This table covers 12 films with (110) faces. Its columns give the surface energy, electron affinity, ionisation energy and band gap, computed with r2SCAN using GPAW 26.7.0.

| crystal | crystal structure | film | surface energy (J/m²) | electron affinity (eV) | ionisation energy (eV) | band gap (eV) |
|---|---|---|---|---|---|---|
| SrS(110) | rock salt | 16.9 Å | 0.93 | 1.763 | 4.271 | 2.51 |
| Pb2TeSe(110) | P4mm | 9.5 Å | 0.23 | 3.873 | 4.705 | 0.83 |
| BiVO4(110) | I4_1/amd | 10.3 Å | 0.54 | 5.118 | 7.896 | 2.78 |
| SnS2(110) | I-42d | 13.6 Å | 0.60 | 4.883 | 6.781 | 1.90 |
| ZnSe(110) | zinc blende | 12.0 Å | 0.42 | 3.696 | 5.952 | 2.26 |
| PbTe(110) | rock salt | 13.7 Å | 0.29 | 3.840 | 4.920 | 1.08 |
| Ba2YTaO6(110) | Fm-3m | 6.0 Å | 1.43 | 2.528 | 5.154 | 2.63 |
| SrCaOsH6(110) | F-43m | 5.2 Å | 0.74 | 1.470 | 3.935 | 2.46 |
| PbSe(110) | rock salt | 13.2 Å | 0.33 | 3.595 | 4.781 | 1.19 |
| BP(110) | zinc blende | 9.6 Å | 2.09 | 5.043 | 5.768 | 0.73 |
| CuCl(110) | zinc blende | 3.8 Å | 0.14 | 3.042 | 4.801 | 1.76 |
| NaLiSiH6(110) | F-43m | 5.0 Å | 0.41 | 2.451 | 5.196 | 2.74 |

The ionisation energy and the electron affinity tend to move together. A higher ionisation energy usually comes with a larger electron affinity. There can be exceptions. Not every pair follows this. For NaLiSiH6(110), the ionisation energy is 5.196 eV, above the 4.705 eV of Pb2TeSe(110). But the electron affinity of NaLiSiH6(110) is 2.451 eV, which is smaller than the 3.873 eV of Pb2TeSe(110). In the table, BiVO4(110) has the largest electron affinity. That value is 5.118 eV. At the other end sits SrCaOsH6(110), with 1.470 eV.